The following values of shear modulus, elastic constant C33, volume per atom and bulk modulus were calculated for 8 crystals that contain strontium with MACE-MPA-0, using MACE.

```
crystal     structure  shear modulus (GPa)  C33 (GPa)  volume per atom (Å³)  bulk modulus (GPa)
Ba2SrTi3O9      P-3m1                  105      328.8                  12.8              173.25
Sr2ZrHfO6        P4/m                   93      341.0                  14.2              149.42
Sr2HfTaO6      P4/mmm                   78      324.9                  13.8              163.65
SrCeH6           R-3m                   50      148.8                  10.4               57.86
SrFePdGe2       I-4m2                   37      100.6                  19.4               69.83
Ba4SrO5          I4/m                   37      119.8                  21.0               65.93
SrZrO2            R3m                   32      188.7                  18.1               97.08
SrLiSn       P6_3/mmc                   19       39.9                  29.0               23.23
```

The highest bulk modulus in the table belongs to Ba2SrTi3O9, at 173.25 GPa. The lowest bulk modulus belongs to SrLiSn, at 23.23 GPa. The bulk modulus and the elastic constant C33 generally rise together across the table.

SrFePdGe2 and SrCeH6 run against this tendency: SrFePdGe2 has the higher bulk modulus (69.83 GPa against 57.86 GPa), yet its elastic constant C33 is lower (100.6 GPa against 148.8 GPa). Averaged over the 5 crystals that contain oxygen, the bulk modulus is 129.87 GPa, against 50.31 GPa for the rest.